**Formation energy and volume per atom of crystals of four elements: calculated values**

For each of 12 crystals of four elements, the formation energy and volume per atom were calculated with MACE-MPA-0 using MACE and are given in the table below.

| crystal | structure | formation energy (eV/atom) | volume per atom (Å³) |
|---|---|---|---|
| LaAl2BiO6 | P4_2/mcm | -2.824 | 11.173 |
| Hf2Ta3NbC6 | Cm | -0.786 | 11.628 |
| MgZnCd2O4 | Pmmm | -1.526 | 12.030 |
| BaTi2SnO6 | Amm2 | -2.833 | 13.465 |
| YAgPt2O4 | I4/mmm | -1.218 | 13.515 |
| HfCoNiSi2 | P4/nmm | -0.769 | 13.570 |
| CoNiRuSi6 | I4mm | -0.403 | 13.819 |
| Al5GaP3N3 | P3m1 | -0.757 | 15.168 |
| CaNiAgP2 | I-4m2 | -0.525 | 16.654 |
| SiGe2SnO8 | C2 | -2.011 | 16.922 |
| Al3In2As4P | Imm2 | -0.386 | 24.947 |
| GaInAsP | P1 | -0.304 | 25.079 |

Of all entries, GaInAsP has the highest formation energy (-0.304 eV/atom). The lowest belongs to BaTi2SnO6 (-2.833 eV/atom). The volume per atom and the formation energy tend to rise together. Where the volume per atom is larger, the formation energy is mostly higher. Compare SiGe2SnO8 and HfCoNiSi2. The volume per atom is 16.922 Å³ for SiGe2SnO8 and 13.570 Å³ for HfCoNiSi2, and the formation energy is -2.011 eV/atom for SiGe2SnO8 and -0.769 eV/atom for HfCoNiSi2. The crystal with the larger volume per atom thus has the lower formation energy, against the tendency. Another deviation occurs between BaTi2SnO6 and Hf2Ta3NbC6. The volume per atom is larger for BaTi2SnO6 (13.465 Å³) than for Hf2Ta3NbC6 (11.628 Å³), whereas the formation energy is lower for BaTi2SnO6 (-2.833 eV/atom) than for Hf2Ta3NbC6 (-0.786 eV/atom). The volume per atom of CaNiAgP2, 16.654 Å³, is close to that of SiGe2SnO8, 16.922 Å³. Their formation energies differ clearly: -0.525 eV/atom against -2.011 eV/atom.